Here we give the volume per atom and density of 10 crystals that contain cobalt. The values come from r2SCAN calculations in the unnamed plane-wave code. The mean atomic mass comes from the formula alone, not from the calculations.

| crystal | structure | volume per atom (Å³) | mean atomic mass (u) | density (g/cm³) |
|---|---|---|---|---|
| ScTl2Co3 | P6/mmm | 16.90 | 105 | 10.3 |
| CoSn3 | Fm-3m | 23.35 | 104 | 7.4 |
| CoRu3 | Cu3Au type | 12.71 | 91 | 11.8 |
| CoGe | C2/m | 12.96 | 66 | 8.4 |
| Zn2Co | antifluorite | 14.38 | 63 | 7.3 |
| FeCo3 | P4/mmm | 11.08 | 58 | 8.7 |
| TiCo | zinc blende | 18.21 | 53 | 4.9 |
| CoSi2 | fluorite | 12.51 | 38 | 5.1 |
| CoSi2 | Fm-3m | 12.51 | 38 | 5.1 |
| CoO | CsCl type | 8.92 | 37 | 7.0 |

Crystals with a larger volume per atom mostly have a higher mean atomic mass as well. There are exceptions. CoRu3 and TiCo are a counterexample. With 18.21 Å³ against 12.71 Å³, TiCo has the larger volume per atom. But its mean atomic mass is lower: 53 u, against 91 u for CoRu3.

CoRu3 and CoSi2 (Fm-3m) are close in volume per atom, with 12.71 Å³ and 12.51 Å³. In mean atomic mass they are far apart, at 91 u and 38 u. The volume per atom is largest for CoSn3 (23.35 Å³) and smallest for CoO (8.92 Å³).